Here we compare 10 films with (110) faces in terms of their electron affinity, minimum direct gap and ionisation energy. The values were computed with PBEsol, using Quantum ESPRESSO 7.5.

```
crystal        crystal structure              film  electron affinity (eV)  minimum direct gap (eV)  ionisation energy (eV)
RbBr(110)              CsCl type            11.5 Å                   1.565                     3.70                   5.265
CaCl2(110)              fluorite             9.4 Å                   1.739                     4.61                   6.312
SiSn(110)            zinc blende  10.6 Å, H-capped                   3.510                     1.01                   4.494
TiS2(110)                  I-42d             7.6 Å                   5.496                     1.12                   6.607
Cs2PdF6(110)               Fm-3m             6.3 Å                   4.737                     2.34                   7.077
SnPb4Se5(110)             I4/mmm             9.1 Å                   3.816                     0.50                   4.311
CaC2(110)                 I4/mmm            16.2 Å                   3.800                     1.32                   4.917
Si(110)                     Ia-3   9.3 Å, H-capped                   4.076                     0.39                   4.468
Sc4GaN5(110)                C2/m             8.9 Å                   2.718                     0.94                   3.533
SiGe(110)            zinc blende  15.7 Å, H-capped                   3.630                     0.77                   4.397
```

The minimum direct gap spans a range from 0.39 eV for Si(110) to 4.61 eV for CaCl2(110). As a rule, crystals with a higher ionisation energy also tend to have a larger minimum direct gap, though the tendency is not strict. The tendency breaks down for Si(110) and Sc4GaN5(110): Si(110) has the higher ionisation energy of the two (4.468 eV against 3.533 eV), yet its minimum direct gap (0.39 eV) is smaller than that of Sc4GaN5(110) (0.94 eV). Another case is TiS2(110) compared with RbBr(110). Although TiS2(110) has a higher ionisation energy (6.607 eV versus 5.265 eV), its minimum direct gap (1.12 eV) is smaller than that of RbBr(110) (3.70 eV).